### Computed distance to the site's neighbours and change in volume per atom, point defects in crystals that contain antimony

This table holds the distance to the site's neighbours and change in volume per atom of 15 point defects in crystals that contain antimony, calculated with PBEsol in GPAW.

<table>
<tr><th>crystal</th><th>crystal structure</th><th>defect</th><th>mean distance to neighbours (Å)</th><th>change in volume (%)</th></tr>
<tr><td>Rb3Au3Sb2</td><td>R-3m</td><td>Pb-doped, cell of 32 atoms</td><td>3.14</td><td>-0.4</td></tr>
<tr><td>Cu3SbS4</td><td>I-42m</td><td>25% N</td><td>1.96</td><td>-11.2</td></tr>
<tr><td>Ga2InSb3</td><td>P3m1</td><td>Zn-doped, cell of 24 atoms</td><td>2.59</td><td>-2.6</td></tr>
<tr><td>Rb3Sb</td><td>P6_3/mmc</td><td>Sn-doped, cell of 24 atoms</td><td>3.96</td><td>1.9</td></tr>
<tr><td>AlGa2Sb2As</td><td>Cmc2_1</td><td>12.5% Te</td><td>2.73</td><td>0.9</td></tr>
<tr><td>Ga3Sb2As</td><td>P3m1</td><td>Zn-doped, cell of 24 atoms</td><td>2.52</td><td>-0.8</td></tr>
<tr><td>Al7GaSb4As4</td><td>Cm</td><td>25% Sn</td><td>2.66</td><td>0.1</td></tr>
<tr><td>Ga4In2SbAs5</td><td>Cm</td><td>25% Mg</td><td>2.57</td><td>-1.1</td></tr>
<tr><td>AuSb2</td><td>Pa-3</td><td>12.5% Sn</td><td>2.79</td><td>-0.5</td></tr>
<tr><td>In3SbP2</td><td>P3m1</td><td>S-doped, +2% biaxial strain in the (0001) plane, cell of 24 atoms</td><td>2.67</td><td>-1.2</td></tr>
<tr><td>Ga3SbAs2</td><td>Cm</td><td>5.56% Be</td><td>2.33</td><td>-1.8</td></tr>
<tr><td>Al2Ga3SbAs4</td><td>R3m</td><td>Ge-doped, cell of 30 atoms</td><td>2.52</td><td>0.7</td></tr>
<tr><td>GaIn2Sb2As</td><td>P3m1</td><td>25% Pb</td><td>2.94</td><td>3.2</td></tr>
<tr><td>Ga2SbAs</td><td>P-4m2</td><td>Be-doped, cell of 32 atoms</td><td>2.36</td><td>-2.1</td></tr>
<tr><td>GaSb</td><td>zinc blende</td><td>Se-doped, cell of 32 atoms</td><td>2.61</td><td>0.1</td></tr>
</table>

GaIn2Sb2As with 25% Pb has the largest change in volume per atom in the table, 3.2 %, and Cu3SbS4 with 25% N has the smallest change in volume per atom, -11.2 %. Sorting by distance to the site's neighbours roughly sorts by change in volume per atom too, since larger distances to the site's neighbours tend to come with larger changes in volume per atom. An exception is S-doped In3SbP2: its distance to the site's neighbours is larger than that of Ge-doped Al2Ga3SbAs4 (2.67 Å against 2.52 Å), yet its change in volume per atom is smaller (-1.2 % against 0.7 %).